Band gaps across a set of crystals that contain silver

Calculated values of band gaps for 11 crystals that contain silver are collected in the table. The calculations used HSE06 in VASP. The crystal structures were relaxed beforehand with another method, r2SCAN. The mean atomic mass is not a result of the calculations but follows directly from the formula.

```
crystal               structure  mean atomic mass (u)  band gap (eV)
Ag3Sn                     Fm-3m                 110.6          0.000
In4CuAgAs2Te4              C222                 107.6          0.504
Ag2IBr                   P4/mmm                 105.6          1.721
Ag2HgSnSe2S2                 Cm                  94.6          0.653
AlAgSe2                    Amm2                  73.2          0.000
Zn2AlAgSe3S                  Cm                  66.8          2.425
La3AgSiS7                  P6_3                  64.8          2.817
BaAgF3         cubic perovskite                  60.4          1.859
AgGaS2                      R3m                  60.4          1.647
Sc2CuAgS4                 I-42m                  48.7          2.528
VAgO3                       R-3                  41.4          2.613
```

Crystals with a larger band gap mostly have a lower mean atomic mass, though not without exceptions. Zn2AlAgSe3S runs against this: its band gap is larger than that of AgGaS2 (2.425 eV against 1.647 eV), yet its mean atomic mass, 66.8 u, is higher than the 60.4 u of AgGaS2.